Calculated density, density of states near the Fermi level and bulk modulus of crystals of two elements

For 9 crystals of two elements, the density, density of states near the Fermi level and bulk modulus were calculated with PBEsol, using Quantum ESPRESSO, and are collected in the following table.

| crystal | density (g/cm³) | DOS within 0.2 eV of the Fermi level (states/eV per atom) | bulk modulus (GPa) |
|---|---|---|---|
| PtMo3 (Pm-3n) | 13.2 | 1.0 | 291.99 |
| ZrP (rock salt) | 5.7 | 0.5 | 147.42 |
| YAg2 (I4/mmm) | 8.2 | 0.4 | 88.71 |
| Si7C (P-43m) | 2.5 | 0.1 | 110.39 |
| PtSi (rock salt) | 11.9 | 0.4 | 185.68 |
| Cu2C (antifluorite) | 7.8 | 0.5 | 205.95 |
| HfNi (Cmcm) | 12.6 | 0.6 | 166.45 |
| ZrPt (Cmcm) | 12.8 | 0.4 | 182.65 |
| TcSi (P2_13) | 7.9 | 0.7 | 246.82 |

The highest bulk modulus in the table is found for PtMo3 (291.99 GPa), and the lowest for YAg2 (88.71 GPa). The density of states near the Fermi level and the bulk modulus broadly rise together: the crystals with a higher density of states near the Fermi level mostly have a higher bulk modulus. Against this tendency, ZrP has a higher density of states near the Fermi level than PtSi (0.5 states/eV per atom against 0.4 states/eV per atom) and still a lower bulk modulus (147.42 GPa against 185.68 GPa).